Here we have 12 crystals that contain silicon, and for each one the longitudinal speed of sound, bulk modulus and maximum zone-centre phonon frequency without LO shift were calculated with PET-OMAD-S, using UPET 0.3.1.

```
crystal,longitudinal speed of sound (km/s),bulk modulus (GPa),"max. phonon at Γ, no LO shift (cm⁻¹)"
Si5SnN8 (I-4),9.5,231,968.03
Si3GeO8 (Pmmm),10.4,269,902.17
Si9C (Cm),8.5,101,715.20
Si9Sn (Imm2),6.9,81,492.39
Si3GeSn2 (P3m1),4.7,60,436.02
Ru3Si2 (P-3m1),6.0,218,386.15
CdSiAs2 (I-42d),4.6,65,378.22
Ti4Si3Ge (P2/m),6.1,127,374.60
MnSi (CsCl type),7.5,233,364.62
PdPtSiGe (Pmc2_1),4.6,158,353.15
HfTi3Si2Ge2 (Pmm2),5.1,126,352.67
SiGe7Sn4 (P3m1),4.1,54,352.36
```

There is a tendency here: where the bulk modulus is higher, the longitudinal speed of sound is usually higher too. The tendency does not hold for every pair. Ru3Si2 has the higher bulk modulus (218 GPa against 101 GPa for Si9C), yet its longitudinal speed of sound of 6.0 km/s is lower than that of Si9C, at 8.5 km/s. If you run down the column, Si3GeO8 has the highest bulk modulus at 269 GPa, and SiGe7Sn4 has the lowest at 54 GPa.